The table below lists the mean nearest-neighbour distance, interlayer binding energy and layer spacing of 7 sheets that contain sulfur. All values were calculated with LDA in SIESTA.

```
crystal	form	mean nearest-neighbour distance (Å)	binding energy of the two layers (J/m²)	layer spacing (Å)
MoS2	parallel, S over S	2.389	0.12	6.699
MoSeS	parallel, S over a hollow	2.435	0.31	6.179
TaS2	parallel, S over a hollow	2.446	0.35	5.849
NbS2	parallel, S over S	2.453	0.23	6.268
MoTeS	parallel, Te over S	2.510	0.18	7.105
WTeS	parallel, S over Te	2.514	0.17	7.109
SnBiSbS4	parallel, S over S	2.763	0.12	13.280
```

In most cases, a higher interlayer binding energy goes together with a smaller layer spacing. One exception: WTeS has a higher interlayer binding energy than MoS2 (0.17 J/m² against 0.12 J/m²), while the layer spacing of WTeS is larger (7.109 Å against 6.699 Å).